## Band gaps for a set of crystals that contain gallium

Here we list band gaps for 11 crystals that contain gallium. The calculations used AM05 and were run in Quantum ESPRESSO. The structures used here come from an earlier relaxation with PBE. The column for mean atomic mass is taken from the formula. No calculation was needed for it.

```
crystal            mean atomic mass (u)  band gap (eV)
ScAlGa2O6 (R3)                     30.7           3.78
Al2GaBN4 (Pm)                      23.8           3.49
GaHO2 (Pmn2_1)                     25.7           2.94
Al2GaInO6 (Cm)                     33.5           2.48
AlGa3O6 (Cm)                       33.2           2.43
Al3Ga2As5 (I-4m2)                  59.5           0.93
Na2GaCoO4 (P-3m1)                  29.8           0.76
AlGa3As3P (Amm2)                   61.5           0.63
GaInSbP (Pmm2)                     84.3           0.00
GaIn2Sb2As (P3m1)                 103.0           0.00
La3GaBr3 (Pm-3m)                  103.7           0.00
```

- Of the crystals listed, 5 contain oxygen. On average their band gap is 2.48 eV. The other crystals average 0.84 eV.
- As a rule of thumb, a larger band gap comes with a lower mean atomic mass in this table. Some crystals do not follow it.
- The trend does not hold for Al2GaInO6 and Na2GaCoO4. Band gap: 2.48 eV for Al2GaInO6, 0.76 eV for Na2GaCoO4. Mean atomic mass: 33.5 u for Al2GaInO6, 29.8 u for Na2GaCoO4. So Al2GaInO6 has the larger band gap, but its mean atomic mass is higher.